**Table of volume per atom and density for crystals that contain indium**

Below are the volume per atom and density of 8 crystals that contain indium. They were calculated, not measured. The method was LDA, and the program was SIESTA. Unlike the other columns, the mean atomic mass is fixed by the formula.

```json
[
  {"crystal": "Al4In2SbN5", "structure": "P3m1", "volume per atom (Å³)": 14.0, "mean atomic mass (u)": 44, "density (g/cm³)": 5.243},
  {"crystal": "Ga2In3As4P", "structure": "Imm2", "volume per atom (Å³)": 25.1, "mean atomic mass (u)": 81, "density (g/cm³)": 5.385},
  {"crystal": "Ga4InSb5", "structure": "Cm", "volume per atom (Å³)": 29.2, "mean atomic mass (u)": 100, "density (g/cm³)": 5.696},
  {"crystal": "Sr2NbInO6", "structure": "Fm-3m", "volume per atom (Å³)": 13.3, "mean atomic mass (u)": 48, "density (g/cm³)": 5.984},
  {"crystal": "Ti3In", "structure": "P4/mmm", "volume per atom (Å³)": 17.1, "mean atomic mass (u)": 65, "density (g/cm³)": 6.265},
  {"crystal": "AlIn3N4", "structure": "Cm", "volume per atom (Å³)": 13.8, "mean atomic mass (u)": 53, "density (g/cm³)": 6.409},
  {"crystal": "InSbTe2Se", "structure": "R3m", "volume per atom (Å³)": 28.6, "mean atomic mass (u)": 114, "density (g/cm³)": 6.624},
  {"crystal": "In2Cu", "structure": "Cmmm", "volume per atom (Å³)": 19.2, "mean atomic mass (u)": 98, "density (g/cm³)": 8.434}
]
```

The largest volume per atom in the table belongs to Ga4InSb5, with 29.2 Å³. The smallest belongs to Sr2NbInO6, with 13.3 Å³. In most pairs of crystals, the one with the larger volume per atom also has the higher mean atomic mass. Al4In2SbN5 does not fit this pattern when set beside Sr2NbInO6. Its volume per atom is larger, 14.0 Å³ against 13.3 Å³. Its mean atomic mass is lower, 44 u against 48 u. Taken together, the 3 crystals that contain antimony average 23.9 Å³ in volume per atom. The remaining crystals average 17.7 Å³.